The band gap and mean nearest-neighbour distance of crystals of space group P2 that contain tin, as calculated

For 12 crystals of space group P2 that contain tin, the band gap and mean nearest-neighbour distance were calculated with PBE, using the unnamed code, and are collected in the following table.

```
crystal	band gap (eV)	mean nearest-neighbour distance (Å)
SnSiO4	2.605	1.726
HfTi2SnO8	3.072	1.963
GeSnBi2Sb2Se8	0.000	2.747
WSn3O8	0.626	1.995
SiGeSnAs4	0.000	2.478
Si4GeSn3	0.000	2.508
Si2GeSn3O12	1.978	1.752
Hf2TiSnO8	3.085	2.019
GeSnBi2Sb2S8	0.000	2.626
GeSnO4	2.249	1.825
SiGe2Sn3O12	2.372	1.788
ZrSn3O8	2.138	2.061
```

Where the mean nearest-neighbour distance is larger, the band gap is mostly smaller. This does not hold for Hf2TiSnO8 and Si2GeSn3O12. The mean nearest-neighbour distance of Hf2TiSnO8 is larger (2.019 Å against 1.752 Å), but its band gap is larger, at 3.085 eV against 1.978 eV. The largest mean nearest-neighbour distance in the table is found for GeSnBi2Sb2Se8 (2.747 Å), and the smallest for SnSiO4 (1.726 Å). As is usual for PBE, the calculated band gaps are expected to be smaller than measured ones. Whether all of these crystals can actually be made is not shown by such calculations, and some exist only on paper.